Crystals of space group Pmm2 compared by band gap, mean nearest-neighbour distance and formation energy

Below are the band gap, mean nearest-neighbour distance and formation energy of 10 crystals of space group Pmm2. Each value comes from a TPSS calculation carried out in VASP 6.6.1.

```
crystal,band gap (eV),mean nearest-neighbour distance (Å),formation energy (eV/atom)
BaSrHfTiO6,2.54,2.1371,-3.32
BaSrZrTiO6,2.49,2.1341,-3.27
BaSrTiSnO6,2.79,2.1366,-2.77
ScNbPb2O6,2.43,2.0594,-2.34
BaPbAsBr,0.33,2.9880,-0.85
TaMoN2,0.00,2.2030,-0.77
GaInAsP,0.28,2.4737,-0.26
AlGaSbP,0.35,2.4793,-0.26
TaSiC2,0.00,1.8255,0.42
GeSiC2,0.00,1.7856,0.62
```

On the whole, the formation energy is lower where the band gap is larger, although the rule is not strict. GaInAsP and TaMoN2 provide a counterexample. The band gap of GaInAsP is larger (0.28 eV against 0.00 eV), but the formation energy of GaInAsP is higher (-0.26 eV/atom against -0.77 eV/atom). A mean formation energy of -2.92 eV/atom belongs to the 4 crystals that contain oxygen, and one of -0.18 eV/atom to all the others.